The table below lists the lattice parameter a and Poisson's ratio of 15 crystals of space group P-3m1 that contain sulfur, all calculated with PBEsol in Quantum ESPRESSO 7.5.

```
crystal,a (Å),Poisson's ratio
La2S3,4.6219,0.3423
Ba3SeS2,4.5337,0.2640
Sn3Te2S,4.3202,0.2521
Sr3SeS2,4.2722,0.2338
Pb2SeS,4.2386,0.2652
In3Te2S,4.2230,0.3780
SrAg2S2,4.2208,0.3204
Pb3SeS2,4.2150,0.2663
Pb6SeS5,4.1961,0.2671
SnPb2S3,4.1324,0.2654
SrCa2S3,4.0614,0.2281
CdPb2S3,4.0533,0.3266
Ca3SeS2,4.0362,0.2240
La2SO2,4.0131,0.2890
Zr2SN2,3.5930,0.2871
```

The highest Poisson's ratio in the table belongs to In3Te2S (0.3780). The lowest Poisson's ratio belongs to Ca3SeS2 (0.2240). In this table, lattice parameter a and Poisson's ratio show no clear relation to each other.